Crystals of three elements: volume per atom and Poisson's ratio

The table below lists volume per atom and Poisson's ratio for 12 crystals of three elements. All values were calculated with MACE-MPA-0 in MACE.

```
crystal    structure  volume per atom (Å³)  Poisson's ratio
Zr4HfO10        R-3m                11.327           0.3365
CdNiO2          R-3m                11.428           0.3001
Fe2Mo2N       P4/mmm                11.995           0.3107
CoCuPt          P3m1                13.245           0.3239
PbGeO3           R32                13.333           0.3678
Si3Sn3N8          Cc                13.676           0.3144
Ti2Co3Pt3       R-3m                13.727           0.2800
ZrCo2Sn      Heusler                15.355           0.3196
Pd4SiGe3        I4mm                15.497           0.3642
PdPtS2        I4_122                19.203           0.3900
Mn2CdTe3       P-6m2                26.133           0.3640
Rb4VS4         P-43m                32.525           0.2903
```

Rb4VS4 has the largest volume per atom in the table, at 32.525 Å³. Zr4HfO10 has the smallest, at 11.327 Å³. No clear link between the Poisson's ratio and the volume per atom appears in these results. For crystals that contain oxygen (3 of them), the average volume per atom is 12.029 Å³. For the others it is 17.928 Å³.